Computed substitution energy, change in volume per atom and distance to the site's neighbours across point defects in crystals that contain tantalum

Here we collect 7 point defects in crystals that contain tantalum and their substitution energy, change in volume per atom and distance to the site's neighbours. Every value was calculated with PBE+D3(BJ), using GPAW 26.7.0.

```
crystal     crystal structure                      defect  substitution energy (eV)  change in volume (%)  mean distance to neighbours (Å)
TaMoS4                  P-6m2   V-doped, cell of 24 atoms                       0.2                -0.229                           2.3694
Ta2PdBr3N3                 Cm  Te-doped, cell of 27 atoms                       1.4                 0.380                           2.8439
TaSe2                P6_3/mmc   P-doped, cell of 24 atoms                       1.4                -0.805                           2.4479
TaNbSe2S2               P-6m2  Sb-doped, cell of 24 atoms                       3.9                 3.268                           2.6416
TaWSe3S                  P3m1   P-doped, cell of 24 atoms                       2.0                 0.000                           2.4455
TaSn2SeS5                P3m1   I-doped, cell of 36 atoms                       0.2                 3.048                           2.9269
TaS2                     R-3m   I-doped, cell of 24 atoms                       1.1                 4.565                           2.8614
```

I-doped TaSn2SeS5 comes out with the largest distance to the site's neighbours, at 2.9269 Å, while V-doped TaMoS4 has the smallest distance to the site's neighbours, at 2.3694 Å. There is a rough trend that the change in volume per atom is larger where the distance to the site's neighbours is larger. Te-doped Ta2PdBr3N3 and Sb-doped TaNbSe2S2 go the other way. Although the distance to the site's neighbours of Te-doped Ta2PdBr3N3 (2.8439 Å) is larger than that of Sb-doped TaNbSe2S2 (2.6416 Å), the change in volume per atom of Te-doped Ta2PdBr3N3 (0.380 %) is smaller than that of Sb-doped TaNbSe2S2 (3.268 %). Compare Te-doped Ta2PdBr3N3 and I-doped TaS2. Their distances to the site's neighbours are close, 2.8439 Å and 2.8614 Å, while their changes in volume per atom are clearly apart, 0.380 % and 4.565 %. The defects are neutral, and their energies are for atoms exchanged with the pure elements.